This table presents the mean nearest-neighbour distance and density of 17 crystals that contain titanium. The values were computed with PBEsol using Quantum ESPRESSO. The mean atomic mass is obtained from the formula, not from the computational results.

| crystal | structure | mean atomic mass (u) | mean nearest-neighbour distance (Å) | density (g/cm³) |
|---|---|---|---|---|
| TiNbAl2 | Heusler | 48.68 | 2.7521 | 5.0 |
| TiAlW4 | Cmmm | 135.03 | 2.6902 | 14.5 |
| Ti2RuMo | P4/mmm | 73.19 | 2.6612 | 8.3 |
| ZrTi2MoSi4 | Pmmm | 49.41 | 2.5719 | 5.5 |
| Ti2GaB | P6_3/mmc | 44.07 | 2.3399 | 5.1 |
| Ti3TaAl2C2 | P3m1 | 50.32 | 2.2912 | 6.1 |
| TiSnS4 | I-4 | 49.14 | 2.2873 | 3.2 |
| Ba3HfTiO7 | I4mm | 62.53 | 2.1938 | 7.0 |
| Sc5TiN6 | P-3m1 | 29.72 | 2.1912 | 4.6 |
| Ba3TiSn2O9 | P-3m1 | 56.08 | 2.1835 | 6.9 |
| ZrHfTiRuN4 | P2/m | 59.33 | 2.1726 | 9.4 |
| ZrTiPb2O6 | Fm-3m | 64.95 | 2.1417 | 8.3 |
| Ca2TiTaO6 | P4/mmm | 40.50 | 2.0869 | 5.6 |
| K2TiWO6 | P4/mmm | 40.59 | 2.0783 | 5.6 |
| TiB | Pnma | 29.34 | 2.0695 | 4.7 |
| TiSnO4 | Pmn2_1 | 38.43 | 1.9883 | 5.7 |
| Ti2N2O | Cc | 27.95 | 1.8769 | 4.5 |

- Among the crystals in the table, TiAlW4 has the highest density, at 14.5 g/cm³, while TiSnS4 has the lowest, at 3.2 g/cm³.
- As a rule, those crystals whose mean atomic mass is higher also have a density that is higher.
- Not every crystal fits. TiSnS4 has a higher mean atomic mass than TiSnO4 (49.14 u against 38.43 u), but a lower density (3.2 g/cm³ against 5.7 g/cm³).
- The difference in density between TiSnS4 and TiSnO4 is explained by the space the atoms occupy. The volume per atom of TiSnS4 is 25.287 Å³ against 11.263 Å³, which more than offsets its heavier atoms.
- For the 3 crystals that contain aluminium, the density averages 8.5 g/cm³. The other crystals have a mean value of 6.0 g/cm³.